We report the ionisation energy and band gap of 8 films with (11-20) faces. All values were obtained from vdW-DF2 calculations performed with SIESTA 5.4.2. The geometries used here were obtained from an earlier relaxation with PBE.

| crystal | crystal structure | film | ionisation energy (eV) | band gap (eV) |
|---|---|---|---|---|
| ZnGeN2(11-20) | R3m | 8.1 Å | 5.80 | 0.38 |
| MnCdTe2(11-20) | R3m | 4.6 Å | 4.82 | 0.59 |
| Ga2SbAs(11-20) | P3m1 | 8.4 Å | 5.01 | 0.97 |
| Al5As3P2(11-20) | R3m | 8.0 Å | 5.61 | 1.54 |
| ZnGeSeC(11-20) | R3m | 3.5 Å | 5.31 | 1.57 |
| LiNbO3(11-20) | R3c | 10.4 Å | 7.00 | 3.04 |
| Na3ICl2(11-20) | P-3m1 | 8.5 Å | 5.70 | 3.21 |
| K2HCl(11-20) | R-3m | 4.3 Å | 4.23 | 3.49 |

Within this table, no clear relation between the band gap and the ionisation energy is apparent. The highest ionisation energy in the table, 7.00 eV, belongs to LiNbO3(11-20), and the lowest, 4.23 eV, to K2HCl(11-20).